# Comparing effective hole mass, band gap and lattice parameter a in crystals of space group P-43m that contain oxygen

This table collects calculated values for 8 crystals of space group P-43m that contain oxygen. The properties shown are effective hole mass, band gap and lattice parameter a, and every value comes from PBEsol calculations in VASP 6.6.1.

| crystal | hole mass (mₑ) | band gap (eV) | a (Å) |
|---|---|---|---|
| K7NaO4 | 3.986 | 1.75 | 6.2644 |
| Cu4SO | 0.355 | 1.14 | 4.5406 |
| CsRb7O4 | 2.868 | 1.46 | 6.7540 |
| Y4ZnN4O | 0.785 | 0.33 | 5.2467 |
| Be4Se3O | 0.459 | 1.44 | 4.8124 |
| Mg3CdO4 | 1.473 | 2.02 | 4.6902 |
| Cd4S3O | 0.154 | 0.31 | 5.6384 |
| TiSi3O8 | 2.378 | 2.72 | 4.6233 |

The effective hole mass and the band gap tend to go together here. In most cases, a crystal whose effective hole mass is larger also has a band gap that is larger, although there can be exceptions. K7NaO4 does not follow this pattern. Its effective hole mass of 3.986 mₑ is larger than the 2.378 mₑ of TiSi3O8, yet its band gap, 1.75 eV, is smaller than that of TiSi3O8 (2.72 eV).

We find another exception in CsRb7O4 and Mg3CdO4. Although the effective hole mass is larger for CsRb7O4 (2.868 mₑ) than for Mg3CdO4 (1.473 mₑ), the band gap of CsRb7O4, 1.46 eV, is smaller than that of Mg3CdO4, which is 2.02 eV. Of all the crystals in the table, K7NaO4 has the largest effective hole mass, at 3.986 mₑ, and Cd4S3O has the smallest effective hole mass, at 0.154 mₑ. With PBEsol, calculated band gaps are usually somewhat smaller than measured ones.